## Films with (100) faces, calculated minimum direct gap and electron affinity

For 13 films with (100) faces, GPAW 26.7.0 calculations at the PBE0@PBE level give the minimum direct gap and electron affinity shown below. Structures were relaxed beforehand with PBE.

```
crystal         crystal structure                    film  minimum direct gap (eV)  electron affinity (eV)
SiO2(100)                P4_12_12                   5.1 Å                      8.4                     2.0
Ga2O3(100)                   C2/m                   6.1 Å                      4.5                     4.3
Li2CN2(100)                I4/mmm                   5.6 Å                      5.2                     1.0
GeSnO4(100)                  Cmmm                  13.1 Å                      2.9                     6.8
Cd3TeSeS(100)                Imm2                   6.6 Å                      2.6                     3.6
Al2BN3(100)                Cmc2_1                   4.5 Å                      3.6                     2.1
SiGe5(100)                   Imm2         4.0 Å, H-capped                      3.5                     2.4
AlB2N3(100)                 I-4m2                   4.1 Å                      2.1                     4.4
AlGa2P3(100)               Cmc2_1                  11.6 Å                      3.1                     3.3
Na4ZrCO6(100)                  C2                   9.3 Å                      5.2                     0.9
Al2O3(100)                   C2/m                   5.8 Å                      6.8                     2.0
Al2SeS(100)                Pmn2_1                   7.5 Å                      3.1                     3.8
Al3Ga2As5(100)                  –  8 Å, As at the surface                      2.4                     3.5
```

As electron affinity rises, minimum direct gap mostly falls. Compare Ga2O3(100) with AlGa2P3(100). With 4.3 eV, Ga2O3(100) has the larger electron affinity (against 3.3 eV), yet its minimum direct gap of 4.5 eV is larger than the 3.1 eV of AlGa2P3(100). Mean minimum direct gap: 5.6 eV for the 5 crystals that contain oxygen, 3.2 eV for the rest. The minimum direct gap is largest for SiO2(100), at 8.4 eV, and smallest for AlB2N3(100), at 2.1 eV.